Listed here are 9 crystals that contain cobalt with their volume per atom, net spin moment per atom and degree of spin polarisation near the Fermi level, calculated at the PBEsol level using VASP. I obtained the mean atomic mass from the formula, not from the calculations.

```
crystal               volume per atom (Å³)  net moment per atom (μB)  mean atomic mass (u)  degree of spin polarisation (%)
Al4Co2Ni (Cm)                        12.13                      0.09                 40.64                               15
MnAl5Co2Ni2 (P4/mmm)                 11.70                      0.17                 42.51                               18
MnFe3Co4 (Cm)                        10.94                      2.11                 57.28                               28
AlCoAg (R3m)                         13.81                      0.31                 64.59                               40
CoPbSeO (Cmcm)                       18.22                      0.72                 90.28                               51
CoCu2Ag2 (R3m)                       13.45                      0.32                 80.35                               52
CoPdPt (P3m1)                        13.57                      0.85                120.14                               64
Mn4Co3Pd (P4/mmm)                    11.94                      2.12                 62.87                               70
Co3Ni (I4/mmm)                       10.37                      1.38                 58.87                               71
```

The net spin moment per atom is largest for Mn4Co3Pd and smallest for Al4Co2Ni, with values of 2.12 μB and 0.09 μB. The table shows a general trend of higher degrees of spin polarisation near the Fermi level in crystals with larger net spin moments per atom. The tendency does not hold for MnFe3Co4 and CoCu2Ag2. The net spin moment per atom is 2.11 μB for MnFe3Co4 and 0.32 μB for CoCu2Ag2, so it is larger for MnFe3Co4, whereas the degree of spin polarisation near the Fermi level of MnFe3Co4 (28 %) is lower than that of CoCu2Ag2 (52 %). Averaged over the 3 crystals that contain aluminium, the net spin moment per atom is 0.19 μB. For the rest of the table, the mean is 1.25 μB.